I have now computed band gaps for 10 crystals that contain germanium with RPBE, running PySCF, and the results are collected in the following table. Before these calculations, the structures had been relaxed with PBEsol. I list the mean atomic mass for reference. It comes from the chemical formula, not from the calculations.

| crystal | structure | band gap (eV) | mean atomic mass (u) |
|---|---|---|---|
| HfCo2Ge | P4/mmm | 0.00 | 92.2 |
| HfFeGe | P-62m | 0.00 | 102.3 |
| Si3Ge4Sn | P-43m | 0.31 | 61.7 |
| Pd6SiGe2 | P-6 | 0.00 | 90.2 |
| SiGe2Sn | P3m1 | 0.00 | 73.0 |
| SiGe | Pmma | 0.49 | 50.4 |
| Si5Ge3 | Pmm2 | 0.44 | 44.8 |
| SiGe4Sn3 | P-43m | 0.00 | 84.3 |
| GeSnO4 | Cmmm | 0.85 | 42.6 |
| Si5Ge | C2/m | 0.64 | 35.5 |

On the whole, a lower mean atomic mass is mostly found in the crystals whose band gap is larger. The trend fails for SiGe and Si5Ge3. SiGe leads in band gap, 0.49 eV to 0.44 eV, and yet its mean atomic mass of 50.4 u is higher than the 44.8 u of Si5Ge3.